## Table of mean nearest-neighbour distance and ionisation energy for single layers that contain nitrogen

For 7 single layers that contain nitrogen, the mean nearest-neighbour distance and ionisation energy were calculated with PBE+D3 using CP2K, and the results are collected below.

```
crystal  mean nearest-neighbour distance (Å)  ionisation energy (eV)
GaN                                    1.859                   5.282
AlN                                    1.799                   5.332
Al3BN4                                 1.625                   5.309
Al2BN3                                 1.583                   5.350
AlBN2                                  1.538                   5.465
AlB3N4                                 1.502                   5.641
BN                                     1.450                   5.836
```

- In general, where the ionisation energy is higher, the mean nearest-neighbour distance is smaller, with some exceptions.
- It does not hold for AlN and Al3BN4. Here the crystal with the higher ionisation energy, AlN (5.332 eV against 5.309 eV), is also the one whose mean nearest-neighbour distance is larger (1.799 Å against 1.625 Å).
- BN has the highest ionisation energy in the table, at 5.836 eV, and GaN the lowest, at 5.282 eV.